Table of distance to the site's neighbours and change in volume per atom for vanadium-doped crystals

This table covers 21 vanadium-doped crystals. For each, it gives the distance to the site's neighbours and change in volume per atom. We calculated them with PBEsol in VASP.

```
crystal     crystal structure                     defect  mean distance to neighbours (Å)  change in volume (%)
WMoO6                    P4/n  V-doped, cell of 32 atoms                             1.83                  1.64
Mg2ZnCdTe4               P3m1  V-doped, cell of 32 atoms                             2.70                  0.32
CdTe              zinc blende  V-doped, cell of 32 atoms                             2.67                 -0.51
WMo2Si6                  C222  V-doped, cell of 36 atoms                             2.57                 -0.56
WSiC2                    P3m1  V-doped, cell of 32 atoms                             1.95                 -0.63
SrTiO3                 I4/mcm  V-doped, cell of 40 atoms                             1.91                 -0.66
BaTi2PbO6                I4mm  V-doped, cell of 30 atoms                             1.90                 -0.67
Nb                        bcc  V-doped, cell of 32 atoms                             2.79                 -0.74
Ti2CN                    R-3m  V-doped, cell of 28 atoms                             2.10                 -0.77
W3MoO12                  P4mm  V-doped, cell of 32 atoms                             1.84                 -0.79
HfTiSi2                  R-3m  V-doped, cell of 32 atoms                             2.47                 -0.83
NbRu2Mo                P4/mmm  V-doped, cell of 32 atoms                             2.73                 -0.90
TaCo4Mo                 F-43m  V-doped, cell of 24 atoms                             2.71                 -1.14
NbSiC2                   P3m1  V-doped, cell of 36 atoms                             1.93                 -1.32
MoN2                 P6_3/mmc  V-doped, cell of 24 atoms                             2.04                 -1.34
BaSrTi2O6                I4mm  V-doped, cell of 30 atoms                             1.93                 -1.38
NbSi2C3                 I-4m2  V-doped, cell of 30 atoms                             1.98                 -1.44
Li2ZrMoO6                  R3  V-doped, cell of 40 atoms                             1.90                 -1.52
Mg2SnO4                spinel  V-doped, cell of 28 atoms                             1.79                 -1.71
Nb2O5                    C2/m  V-doped, cell of 28 atoms                             1.92                 -1.83
TaNbO5                   Immm  V-doped, cell of 28 atoms                             1.93                 -2.00
```

Knowing the distance to the site's neighbours of a crystal here says little about its change in volume per atom. V-doped WMoO6 and V-doped W3MoO12 match closely in distance to the site's neighbours (1.83 Å, 1.84 Å). Yet the change in volume per atom of V-doped WMoO6 is 1.64 %, while that of V-doped W3MoO12 is -0.79 %.